The lattice parameter c, maximum zone-centre phonon frequency without LO shift and density of states near the Fermi level of crystals of the CdI2 type

For 11 crystals of the CdI2 type, the table gives the lattice parameter c, maximum zone-centre phonon frequency without LO shift and density of states near the Fermi level as PBEsol calculations in GPAW yield them. Unlike the other columns, the mean atomic mass needs no calculation, since the formula fixes it.

```
crystal	c (Å)	max. phonon at Γ, no LO shift (cm⁻¹)	mean atomic mass (u)	DOS within 0.2 eV of the Fermi level (states/eV per atom)
V2B	4.5517	666.25	37.6	0.782
CaSi2	4.8172	435.55	32.1	0.200
SrSi2	5.0357	416.74	47.9	0.232
BaGe2	5.2499	212.82	94.2	0.177
Al2Co	6.0786	352.24	37.6	0.603
Ni2Rh	6.1422	283.92	73.4	1.576
Al2Pt	6.2275	384.44	83.0	0.343
HfTe2	6.6028	183.62	144.6	0.309
Al2Ga	7.0363	272.22	41.2	0.384
Ta2Nb	7.4473	203.44	151.6	1.296
Al2In	7.4666	255.40	56.3	0.425
```

The table shows a tendency for the maximum zone-centre phonon frequency without LO shift to decrease as the mean atomic mass increases. Compare Al2Pt with Al2Ga: the mean atomic mass of Al2Pt, 83.0 u, exceeds that of Al2Ga, 41.2 u, yet the maximum zone-centre phonon frequency without LO shift of Al2Pt, 384.44 cm⁻¹, is higher than the 272.22 cm⁻¹ of Al2Ga. The comparison of SrSi2 with Al2Co gives a further counterexample. Here SrSi2 has the higher mean atomic mass (47.9 u against 37.6 u), and its maximum zone-centre phonon frequency without LO shift nonetheless is higher (416.74 cm⁻¹ against 352.24 cm⁻¹).